Calculated elastic constant C33 and lattice thermal conductivity at 300 K of crystals of space group P-3m1

For this exercise we take 12 crystals of space group P-3m1 and tabulate their elastic constant C33 and lattice thermal conductivity at 300 K. Every value was calculated with PET-OMat-S, using UPET.

\begin{tabular}{lrr}
\hline
crystal & C33 (GPa) & lattice thermal conductivity at 300 K (W/(m K)) \\
\hline
Sc2AlN3 & 449 & 17 \\
AlIn2N3 & 398 & 5 \\
KIrS2 & 101 & 16 \\
CaMg2P2 & 94 & 7 \\
CaMg2As2 & 84 & 5 \\
LiIrS2 & 83 & 12 \\
NaLi2LaP2 & 74 & 2 \\
CaMg2Sb2 & 66 & 4 \\
NaLi2LaSb2 & 64 & 3 \\
SrMg2Bi2 & 56 & 3 \\
NaLi2LaBi2 & 54 & 2 \\
BaCaLi2Bi2 & 50 & 2 \\
\hline
\end{tabular}

Where only one element changes, moving down its group, the lattice thermal conductivity at 300 K decreases each time: CaMg2P2 7 W/(m K), CaMg2As2 5 W/(m K), CaMg2Sb2 4 W/(m K). Crystals with a higher elastic constant C33 tend, on the whole, to have a higher lattice thermal conductivity at 300 K as well. Compare AlIn2N3 with LiIrS2: AlIn2N3 has the higher elastic constant C33, 398 GPa as against 83 GPa, and yet its lattice thermal conductivity at 300 K (5 W/(m K)) is lower than that of LiIrS2 (12 W/(m K)). Comparing NaLi2LaP2 with SrMg2Bi2 gives another exception. Although NaLi2LaP2 has the higher elastic constant C33, at 74 GPa against 56 GPa, its lattice thermal conductivity at 300 K of 2 W/(m K) is lower than the 3 W/(m K) found for SrMg2Bi2. Averaged over the 3 crystals that contain lanthanum, the lattice thermal conductivity at 300 K comes to 2 W/(m K), compared with 8 W/(m K) for the rest.